### Defect formation energy, outward shift of the neighbours and maximum shift of a host atom in point defects in crystals that contain oxygen

Below are 14 point defects in crystals that contain oxygen. For each, the defect formation energy, outward shift of the neighbours and maximum shift of a host atom are given. The values come from PBEsol calculations in VASP.

| crystal | crystal structure | defect | defect formation energy (eV) | mean outward shift of neighbours (Å) | max. shift of a host atom (Å) |
|---|---|---|---|---|---|
| AlInCuO4 | R3m | Al-on-Cu antisite, cell of 28 atoms | −6.382 | −0.100 | 0.20 |
| MgTi2CdO6 | R3 | Ti-on-Mg antisite, cell of 40 atoms | 0.809 | −0.072 | 0.09 |
| Ta2O5 | Cmmm | O vacancy (site 1 of 3), −1% biaxial strain in the (001) plane, cell of 27 atoms | 1.755 | 0.060 | 0.25 |
| CdAs2O6 | P-31m | O vacancy, cell of 26 atoms | 3.690 | −0.060 | 0.15 |
| Ti2NO | R-3m | N vacancy, cell of 27 atoms | 3.929 | 0.005 | 0.05 |
| ZrHf2NbO8 | Amm2 | O vacancy (site 2 of 6), cell of 23 atoms | 4.744 | −0.272 | 0.28 |
| HfTi3O8 | Cm | O vacancy (site 3 of 8), cell of 35 atoms | 5.114 | 0.104 | 0.14 |
| BaRuO3 | P6_3/mmc | Ba vacancy (site 1 of 2), cell of 39 atoms | 5.617 | 0.018 | 0.31 |
| Al2SiO5 | Pnma | O vacancy (next to 3 Al), cell of 31 atoms | 6.668 | −0.090 | 0.28 |
| TiVO4 | Cmmm | V vacancy, cell of 23 atoms | 6.683 | 0.153 | 0.23 |
| MgZnO2 | I4_1/amd | Mg vacancy, cell of 31 atoms | 7.185 | 0.139 | 0.21 |
| ZrTi2Pb3O9 | Cmm2 | Ti vacancy, cell of 29 atoms | 11.659 | 0.301 | 1.15 |
| Sr2AlSbO6 | Fm-3m | Sb vacancy, cell of 39 atoms | 12.199 | 0.094 | 0.24 |
| SiGeO4 | P-42_1m | Si vacancy, cell of 23 atoms | 14.379 | 0.104 | 0.14 |

The highest defect formation energy belongs to the Si vacancy in SiGeO4, at 14.379 eV. The lowest defect formation energy belongs to the Al-on-Cu antisite in AlInCuO4, at −6.382 eV. There is a positive tendency. Where the outward shift of the neighbours is larger, the defect formation energy is mostly higher too. Compare the O vacancy in Ta2O5 and the O vacancy in Al2SiO5. The outward shift of the neighbours of the O vacancy in Ta2O5 is larger: 0.060 Å against −0.090 Å. But its defect formation energy is lower: 1.755 eV against 6.668 eV. We treat neutral defects only. The reference for exchanged atoms is the pure elements.